Here we collect the degree of spin polarisation near the Fermi level, density of states near the Fermi level and net spin moment per atom of 7 crystals that contain phosphorus. The values come from calculations with r2SCAN, run in VASP 6.6.1. The crystal structures had been relaxed with rev-vdW-DF2 before these calculations. The mean atomic mass is not a calculated result. It follows from the formula.

| crystal | structure | mean atomic mass (u) | degree of spin polarisation (%) | DOS within 0.2 eV of the Fermi level (states/eV per atom) | net moment per atom (μB) |
|---|---|---|---|---|---|
| Mn2PI | P3m1 | 66.94 | 73 | 0.608 | 2.39 |
| CrPI | P-6m2 | 69.96 | 100 | 0.608 | 1.00 |
| MoPI | P-6m2 | 84.61 | 45 | 0.537 | 0.32 |
| InFePBr | P4mm | 70.39 | 14 | 0.433 | 0.68 |
| CrPSe3 | C2/m | 63.98 | 5 | 0.390 | 0.53 |
| CrPTe3 | C2/m | 93.15 | 15 | 0.342 | 0.54 |
| CrPS3 | C2/m | 35.83 | 37 | 0.311 | 0.64 |

The degree of spin polarisation near the Fermi level tends to follow the density of states near the Fermi level. When the density of states near the Fermi level is higher, the degree of spin polarisation near the Fermi level is mostly higher. InFePBr and CrPS3 go against this trend. InFePBr has the higher density of states near the Fermi level of the two, 0.433 states/eV per atom against 0.311 states/eV per atom. Yet its degree of spin polarisation near the Fermi level is lower: 14 % against 37 %. Along CrPS3 0.311 states/eV per atom, CrPSe3 0.390 states/eV per atom, CrPTe3 0.342 states/eV per atom, only one element is replaced, each time by the next one down its group. The density of states near the Fermi level changes direction along the way.